**Computed volumes per atom across crystals of space group Cmmm**

Here we compare volumes per atom for 14 crystals of space group Cmmm. The values come from calculations with PBE, run in the unnamed plane-wave code. The formula fixes the mean atomic mass. It is not an output of the calculations.

```
crystal  mean atomic mass (u)  volume per atom (Å³)
LiH5                      2.0                   6.1
AlH2                      9.7                   8.9
Si3C                     24.1                  12.3
TiC                      29.9                  12.9
CoSbH4                   30.8                  11.0
Cl                       35.5                  43.8
GaSi3S2                  36.3                  19.6
BaSi2C2                  43.5                  22.6
SrTa2O5                  66.2                  12.6
GeSn2N2                  67.6                  25.9
Ge3Te2S                  84.2                  30.7
WMoGe4                   95.1                  15.4
Zr3W                    114.4                  21.8
Hg6H                    172.1                  24.4
```

There is a tendency here. Crystals with a larger volume per atom mostly show a higher mean atomic mass too. One exception is Cl compared with WMoGe4. The volume per atom of Cl is larger (43.8 Å³ against 15.4 Å³). Its mean atomic mass, 35.5 u, is still lower than the 95.1 u of WMoGe4. Split the table in two. The 4 crystals that contain hydrogen average 12.6 Å³ in volume per atom, the others 21.8 Å³.